# Bismuth-doped crystals compared by distance to the site's neighbours and change in volume per atom

The table lists the distance to the site's neighbours and change in volume per atom of 15 bismuth-doped crystals. All values were calculated with PBEsol in VASP.

| crystal | crystal structure | defect | mean distance to neighbours (Å) | change in volume (%) |
|---|---|---|---|---|
| WC | WC type | Bi-doped, cell of 36 atoms | 2.38 | 2.28 |
| ZnHgSeS | P3m1 | Bi-doped, cell of 36 atoms | 2.79 | 3.53 |
| TaNbN | P3m1 | Bi-doped, cell of 27 atoms | 2.56 | 2.15 |
| InSnBrO3 | Pmmm | Bi-doped, cell of 24 atoms | 2.34 | 4.86 |
| Hg3Te2Br2 | I2_13 | Bi-doped, cell of 28 atoms | 2.79 | 2.18 |
| GeSnO4 | I-4m2 | Bi-doped, cell of 30 atoms | 2.16 | 3.06 |
| RbSn2P3O12 | R-3 | Bi-doped, cell of 36 atoms | 2.24 | 2.51 |
| ZnSiAs2 | I-42d | Bi-doped, cell of 32 atoms | 2.74 | 3.15 |
| Mg2Ti3O8 | P6_3mc | Bi-doped, cell of 26 atoms | 2.16 | 6.06 |
| GeSn3O8 | Immm | Bi-doped, cell of 24 atoms | 2.17 | 3.28 |
| MgCd2Te2Se | P3m1 | Bi-doped, cell of 24 atoms | 2.82 | 0.24 |
| Se | P3_221 | Bi-doped, cell of 27 atoms | 2.75 | 2.45 |
| CdPb3Se4 | R-3m | Bi-doped, cell of 32 atoms | 2.97 | -0.04 |
| Cd3TeSeS | P3m1 | Bi-doped, −1.5% biaxial strain in the (0001) plane, cell of 24 atoms | 2.81 | 0.97 |
| ZnS | P3m1 | Bi-doped, cell of 48 atoms | 2.61 | 2.10 |

The largest change in volume per atom here is 6.06 %, for Bi-doped Mg2Ti3O8. The smallest is -0.04 %, for Bi-doped CdPb3Se4. A larger change in volume per atom usually goes with a smaller distance to the site's neighbours here. This is a tendency, not a strict rule. Bi-doped ZnHgSeS and Bi-doped WC do not fit the tendency. The change in volume per atom is 3.53 % for Bi-doped ZnHgSeS and 2.28 % for Bi-doped WC. The distance to the site's neighbours is 2.79 Å for Bi-doped ZnHgSeS and 2.38 Å for Bi-doped WC, so the distance to the site's neighbours of Bi-doped ZnHgSeS is larger. Bi-doped InSnBrO3 too goes against the tendency when set beside Bi-doped GeSnO4. It has the larger change in volume per atom of the two, 4.86 % compared with 3.06 % for Bi-doped GeSnO4. Its distance to the site's neighbours, 2.34 Å, is larger than the 2.16 Å found for Bi-doped GeSnO4.